# Calculated volume per atom and density of crystals of space group P3m1 that contain sulfur

For 14 crystals of space group P3m1 that contain sulfur, the table gives the volume per atom and density as calculated with PET-MAD-S 1.6+D3(BJ) in UPET. Unlike the other columns, the mean atomic mass follows directly from the formula.

```
crystal     volume per atom (Å³)  density (g/cm³)  mean atomic mass (u)
W2TeS3                      19.5             8.38                    99
ZrHf2Se2S4                  23.3             5.81                    82
Mo4Se3S5                    18.8             5.75                    65
SiSeS                       19.6             3.93                    46
Zn3CdS4                     20.6             4.40                    55
ZrSn4Se2S8                  23.5             4.62                    65
TiSn4Se2S8                  22.8             4.55                    62
CuInS2                      20.9             4.83                    61
W4SeS7                      18.3             7.87                    87
W2MoS6                      17.8             6.78                    73
Mo2SeS3                     18.5             5.50                    61
MoSeS                       19.2             5.98                    69
Ga4Te3S                     28.0             5.15                    87
HfSn4Se2S8                  23.5             5.04                    71
```

The density ranges from 3.93 g/cm³ for SiSeS to 8.38 g/cm³ for W2TeS3. A higher density mostly goes with a higher mean atomic mass. Against this tendency, MoSeS has a higher density than Ga4Te3S (5.98 g/cm³ and 5.15 g/cm³) and still a lower mean atomic mass (69 u and 87 u). Although the atoms of Ga4Te3S are heavier than those of MoSeS, they occupy more room (28.0 Å³ against 19.2 Å³ per atom), which makes Ga4Te3S the less dense of the two. Likewise, Mo2SeS3 has a higher density than ZrSn4Se2S8 (5.50 g/cm³ vs. 4.62 g/cm³) but a lower mean atomic mass (61 u vs. 65 u). With a volume per atom of 23.5 Å³ against 18.5 Å³ for Mo2SeS3, ZrSn4Se2S8 has the lower density even though its atoms are heavier. Averaged over the 3 crystals that contain tungsten, the density is 7.68 g/cm³. The remaining crystals average 5.05 g/cm³.